For 6 crystals of three elements, I computed the band gap and volume per atom with VASP 6.6.1 at the HSE12 level, and the results are collected in the following table.

```
crystal         structure  band gap (eV)  volume per atom (Å³)
BaZrO3   cubic perovskite           5.21                 14.66
AlAgS2              I-42d           3.56                 21.28
BaSnO3   cubic perovskite           3.22                 13.91
MgSiAs2             I-42d           2.04                 23.15
MgSnAs2             I-42d           1.56                 27.33
HgCdTe2              P3m1           0.85                 35.11
```

As a tendency, the volume per atom and the band gap run in opposite directions: the crystals whose volume per atom is larger mostly have a band gap that is smaller. BaZrO3 does not fit this tendency: its volume per atom is larger than that of BaSnO3 (14.66 Å³ against 13.91 Å³), yet its band gap is larger (5.21 eV against 3.22 eV).